Listed below are the outward shift of the neighbours and density of states near the Fermi level of 8 point defects in crystals that contain tin, as calculated with PBEsol using the unnamed plane-wave code.

```
crystal	crystal structure	defect	mean outward shift of neighbours (Å)	DOS within 0.4 eV of the Fermi level (states/eV per atom)
Si5GeSnC	Cm	Si vacancy (site 4 of 5), cell of 31 atoms	-0.52	0.2
SiGe3Sn2	P3m1	Sn vacancy (site 2 of 2), cell of 23 atoms	-0.41	0.3
Ge2Sn	P3m1	Ge-on-Sn antisite (site 2 of 2), cell of 24 atoms	-0.12	0.1
AuPtSn8	C222	Pt-on-Sn antisite (site 2 of 2), cell of 30 atoms	-0.11	0.4
Si2GeSnC2	I-4m2	C vacancy, cell of 29 atoms	-0.10	0.2
PtSn4	Ccce	Pt vacancy, cell of 29 atoms	-0.09	0.4
Re3SnTe4S4	R3m	S vacancy (next to 2 Re), cell of 23 atoms	0.05	0.4
Cu6SnO8	Fm-3m	Cu vacancy, cell of 29 atoms	0.18	0.4
```

Where the outward shift of the neighbours is larger, the density of states near the Fermi level is mostly higher too. This trend is not followed by the Ge-on-Sn antisite in Ge2Sn and the Si vacancy in Si5GeSnC. For the Ge-on-Sn antisite in Ge2Sn, the outward shift of the neighbours is -0.12 Å and the density of states near the Fermi level is 0.1 states/eV per atom, while for the Si vacancy in Si5GeSnC they are -0.52 Å and 0.2 states/eV per atom. Thus the outward shift of the neighbours of the Ge-on-Sn antisite in Ge2Sn is larger, but its density of states near the Fermi level is lower. With 0.18 Å, the Cu vacancy in Cu6SnO8 has the largest outward shift of the neighbours of all crystals in the table, whereas the outward shift of the neighbours of the Si vacancy in Si5GeSnC is smallest, at -0.52 Å.